The band gap and electron affinity of 7 films that contain tellurium were calculated with LDA by means of the unnamed code. The values are reported in the table below.

```
crystal	crystal structure	film	band gap (eV)	electron affinity (eV)
Mg2CdHg2Te3S2(010)	Cm	4.4 Å	2.013	3.9
ZnHg2Te3(010)	Imm2	13.3 Å	0.577	4.5
ZnHg2Te2S(010)	–	13 Å, S at the surface	0.188	5.1
CdPbTe2(11-20)	R-3m	4.4 Å	0.936	4.1
Be2Cd2HgTe5(11-20)	R3m	8.6 Å	1.435	4.0
Te5Se(100)	C2	11.8 Å	0.569	4.7
Zn2CdHg2Te5(010)	Cm	4.4 Å	1.714	3.6
```

A tendency is seen for the electron affinity to decrease as the band gap increases: crystals with a larger band gap mostly show a smaller electron affinity. Comparison of Mg2CdHg2Te3S2(010) with Zn2CdHg2Te5(010) shows a departure from this pattern. The band gap of Mg2CdHg2Te3S2(010) is larger (2.013 eV compared with 1.714 eV), whereas its electron affinity is larger (3.9 eV compared with 3.6 eV). Averaged over the 4 crystals that contain cadmium, the band gap amounts to 1.524 eV. For the rest of the table the corresponding mean is 0.445 eV.